Results for films with (11-20) faces: density of states near the Fermi level and work function

The table below lists the density of states near the Fermi level and work function of 6 films with (11-20) faces, calculated with MS2 in GPAW. Structural relaxation had been performed separately, with PBE, before the values reported here were computed.

| crystal | crystal structure | film | DOS within 0.2 eV of the Fermi level (states/eV per atom) | work function (eV) |
|---|---|---|---|---|
| PdSe(11-20) | NiAs type | 3.9 Å | 0.9 | 4.80 |
| W6Mo(11-20) | R-3 | 11.9 Å | 0.7 | 4.50 |
| VB2(11-20) | P6/mmm | 6.0 Å | 0.3 | 5.32 |
| TiSiN2(11-20) | R-3m | 8.3 Å | 0.3 | 4.27 |
| ZrTaCN(11-20) | R3m | 9.6 Å | 0.3 | 3.29 |
| ZnSiAsP(11-20) | R3m | 9.7 Å | 0.2 | 4.94 |

The work function and the density of states near the Fermi level do not appear to be related in any systematic way for these crystals. The work function ranges from 3.29 eV for ZrTaCN(11-20) to 5.32 eV for VB2(11-20).